Below, the volume per atom, net spin moment per atom and degree of spin polarisation near the Fermi level of 6 elemental crystals are shown. These values were obtained from WC calculations in Quantum ESPRESSO 7.5.

| crystal | volume per atom (Å³) | net moment per atom (μB) | degree of spin polarisation (%) |
|---|---|---|---|
| Co (Fd-3m) | 10.997 | 1.7 | 75.86 |
| Fe (bcc) | 10.911 | 2.2 | 47.32 |
| Co (bcc) | 10.645 | 1.7 | 80.19 |
| Ni (bcc) | 10.490 | 0.5 | 64.53 |
| Ni (fcc) | 10.438 | 0.7 | 79.43 |
| Ni (hcp) | 10.392 | 0.6 | 82.50 |

In most cases, a larger net spin moment per atom goes with a larger volume per atom. Exceptions may occur. One exception is Fe compared with Co (Fd-3m): Fe has the larger net spin moment per atom of the two (2.2 μB against 1.7 μB), yet its volume per atom is smaller (10.911 Å³ against 10.997 Å³). The net spin moment per atom ranges from 0.5 μB for Ni (bcc) to 2.2 μB for Fe. Averaged over the 3 crystals that contain nickel, the net spin moment per atom is 0.6 μB. Averaged over the others, it is 1.9 μB.